### Calculated change in volume per atom and distance to the site's neighbours of point defects in crystals that contain indium

For each of the 7 point defects in crystals that contain indium below, the change in volume per atom and distance to the site's neighbours were calculated with PBE+D3(BJ), using SIESTA 5.4.2.

```
crystal,crystal structure,defect,change in volume (%),mean distance to neighbours (Å)
GaInCu2Se4,I-4,"Si-doped, cell of 32 atoms",0.334,2.46
GaInTe2,P-6m2,12.5% Pb,2.337,2.96
AlIn4P5,R3m,25% Zn,-5.302,2.40
Ga2In2TeSe3,P3m1,8.33% Cl,0.409,2.74
GaInAs2,Cm,16.7% S,0.612,2.56
Cs2InAgCl6,Fm-3m,"Hg-doped, cell of 40 atoms",1.387,2.72
In5Sb2As3,R3m,20% Pb,4.408,2.79
```

GaInTe2 with 12.5% Pb has the largest distance to the site's neighbours in the table, at 2.96 Å, while AlIn4P5 with 25% Zn has the smallest, at 2.40 Å. Where the distance to the site's neighbours is larger, the change in volume per atom is usually larger too, although the relation is not strict. The tendency does not hold for GaInTe2 with 12.5% Pb and In5Sb2As3 with 20% Pb. Although GaInTe2 with 12.5% Pb has a larger distance to the site's neighbours (2.96 Å, against 2.79 Å for In5Sb2As3 with 20% Pb), its change in volume per atom of 2.337 % is smaller than the 4.408 % of In5Sb2As3 with 20% Pb.